**Mean nearest-neighbour distance, minimum optical phonon frequency and maximum zone-centre phonon frequency without LO shift calculated for crystals of space group R3m that contain carbon**

Below are the calculated mean nearest-neighbour distance, minimum optical phonon frequency and maximum zone-centre phonon frequency without LO shift of 10 crystals of space group R3m that contain carbon. All values come from PET-MAD-S 1.6 calculations in UPET.

```json
[
  {"crystal": "B2CS", "mean nearest-neighbour distance (Å)": 1.6925, "min. optical phonon at Γ (cm⁻¹)": 283.2, "max. phonon at Γ, no LO shift (cm⁻¹)": 1058},
  {"crystal": "VSiC2", "mean nearest-neighbour distance (Å)": 1.9049, "min. optical phonon at Γ (cm⁻¹)": 204.3, "max. phonon at Γ, no LO shift (cm⁻¹)": 772},
  {"crystal": "TaSiC2", "mean nearest-neighbour distance (Å)": 1.9520, "min. optical phonon at Γ (cm⁻¹)": 179.7, "max. phonon at Γ, no LO shift (cm⁻¹)": 785},
  {"crystal": "NbSiC2", "mean nearest-neighbour distance (Å)": 1.9571, "min. optical phonon at Γ (cm⁻¹)": 173.3, "max. phonon at Γ, no LO shift (cm⁻¹)": 762},
  {"crystal": "HfSiC2", "mean nearest-neighbour distance (Å)": 1.9584, "min. optical phonon at Γ (cm⁻¹)": 145.3, "max. phonon at Γ, no LO shift (cm⁻¹)": 808},
  {"crystal": "Hf2Nb2C3N", "mean nearest-neighbour distance (Å)": 2.2447, "min. optical phonon at Γ (cm⁻¹)": 89.3, "max. phonon at Γ, no LO shift (cm⁻¹)": 663},
  {"crystal": "Hf2Mo2C3", "mean nearest-neighbour distance (Å)": 2.1850, "min. optical phonon at Γ (cm⁻¹)": 62.7, "max. phonon at Γ, no LO shift (cm⁻¹)": 666},
  {"crystal": "Si5Sn3C6", "mean nearest-neighbour distance (Å)": 1.9567, "min. optical phonon at Γ (cm⁻¹)": 13.3, "max. phonon at Γ, no LO shift (cm⁻¹)": 1094},
  {"crystal": "TiInCN", "mean nearest-neighbour distance (Å)": 2.2079, "min. optical phonon at Γ (cm⁻¹)": -82.2, "max. phonon at Γ, no LO shift (cm⁻¹)": 659},
  {"crystal": "SrAg4TeC", "mean nearest-neighbour distance (Å)": 2.6268, "min. optical phonon at Γ (cm⁻¹)": -113.9, "max. phonon at Γ, no LO shift (cm⁻¹)": 400}
]
```

- Among these crystals, the mean nearest-neighbour distance is largest for SrAg4TeC, at 2.6268 Å, and smallest for B2CS, at 1.6925 Å.
- Crystals with a larger mean nearest-neighbour distance mostly have a lower minimum optical phonon frequency.
- The tendency fails for HfSiC2 and Si5Sn3C6. Although HfSiC2 has the larger mean nearest-neighbour distance, 1.9584 Å against 1.9567 Å, its minimum optical phonon frequency of 145.3 cm⁻¹ is higher than the 13.3 cm⁻¹ of Si5Sn3C6.
- NbSiC2 and Si5Sn3C6 have almost the same mean nearest-neighbour distance (1.9571 Å and 1.9567 Å) but clearly different minimum optical phonon frequency (173.3 cm⁻¹ and 13.3 cm⁻¹).

In the table of phonon frequencies, imaginary modes are listed as negative values. A structure with such a mode is not stable in the form given.